**Calculated degree of spin polarisation near the Fermi level, density of states near the Fermi level and maximum atomic spin moment of crystals that contain nickel**

I calculated the degree of spin polarisation near the Fermi level, density of states near the Fermi level and maximum atomic spin moment of 9 crystals that contain nickel with optB88-vdW, using SIESTA 5.4.2, and put the results in the table below. I took the crystal structures from an earlier relaxation with PBE and did not relax them again. The average atomic mass is fixed by the formula, so it doesn't depend on the calculations.

```
crystal            degree of spin polarisation (%)  mean atomic mass (u)  DOS within 0.2 eV of the Fermi level (states/eV per atom)  max. spin moment of an atom (μB)
Co3Ni4Ag (P2/m)                               75.6                    65                                                      1.331                              1.70
Co3Ni4Cu (P2/m)                               73.6                    59                                                      1.279                              1.64
FeNi4 (C2/m)                                  73.5                    58                                                      1.253                              2.72
FeCo3Ni4 (P2/m)                               71.3                    58                                                      1.125                              2.68
NiCu (P4/nmm)                                 58.6                    61                                                      1.099                              0.40
MnFeNi2 (Pmmm)                                44.5                    57                                                      0.893                              3.33
Fe2Ni5Ir (I4/mmm)                             35.8                    75                                                      0.873                              2.91
Mn2Ni2N (Cmmm)                                26.3                    48                                                      0.741                              2.66
Mn3CoNiPd (P4mm)                               4.7                    65                                                      0.525                              3.81
```

The degree of spin polarisation near the Fermi level ranges from 4.7 % for Mn3CoNiPd up to 75.6 % for Co3Ni4Ag. In this table the density of states near the Fermi level and the degree of spin polarisation near the Fermi level put the crystals in the same order, without any exception. The mean degree of spin polarisation near the Fermi level is 25.2 % among the 3 crystals that contain manganese, against 64.7 % among those that don't.